### Density and elastic constant C44 across a set of crystals of two elements

The table below collects the density and elastic constant C44 of 7 crystals of two elements, all of them calculated with SevenNet-0 in SevenNet.

| crystal | structure | density (g/cm³) | C44 (GPa) |
|---|---|---|---|
| Ta8C5 | R-3m | 14.606 | 95.33 |
| Ni3Ir | R-3m | 12.617 | 59.13 |
| WMo6 | R-3 | 11.288 | 34.40 |
| InAs | wurtzite | 5.316 | 15.17 |
| IrSi2 | fluorite | 8.790 | 11.21 |
| Nb2S5 | I4/mmm | 2.380 | 8.72 |
| In2Pd | R3m | 8.802 | 5.17 |

Comparing the density with the elastic constant C44, one finds that the two mostly rise together, a higher density going with a higher elastic constant C44 in most of the table. A departure from this tendency is seen for In2Pd and InAs. Of the two, In2Pd has the higher density, 8.802 g/cm³ compared with 5.316 g/cm³, whereas its elastic constant C44, 5.17 GPa, is lower than the 15.17 GPa of InAs. Of the crystals listed, Ta8C5 has the highest elastic constant C44, 95.33 GPa, and In2Pd the lowest, at 5.17 GPa.